We report the mean nearest-neighbour distance and surface energy of 9 films with (110) faces that contain oxygen. All values were computed with SevenNet-l3i5+D3(BJ) in SevenNet 0.13.0.

```
crystal          crystal structure    film  mean nearest-neighbour distance (Å)  surface energy (J/m²)
HfSiO4(110)                  F-43m   5.9 Å                               1.6883                  0.566
TiO2(110)                   rutile  13.0 Å                               1.8737                  0.772
Ta2O5(110)                    Cmmm  11.1 Å                               1.9120                  0.834
GeO2(110)                   rutile   6.3 Å                               1.8352                  0.992
In2Si2O7(110)                 C2/m  10.5 Å                               1.7308                  1.029
Ca2Ti2MnO8(110)               C2/m  10.4 Å                               1.9368                  1.135
ZrHfO4(110)                 I4_1/a   3.6 Å                               2.0086                  1.159
TaRhO4(110)                 I4_1md   7.1 Å                               1.9355                  1.448
MgO(110)                 rock salt   9.0 Å                               2.0464                  2.624
```

We observe a positive trend between the surface energy and the mean nearest-neighbour distance. Exceptions may occur. An exception appears for In2Si2O7(110) and TiO2(110). Their surface energies are 1.029 J/m² and 0.772 J/m², so the surface energy of In2Si2O7(110) is higher. Their mean nearest-neighbour distances are 1.7308 Å and 1.8737 Å, so the mean nearest-neighbour distance of In2Si2O7(110) is smaller. The surface energy reaches its maximum of 2.624 J/m² for MgO(110). Its minimum, 0.566 J/m², belongs to HfSiO4(110).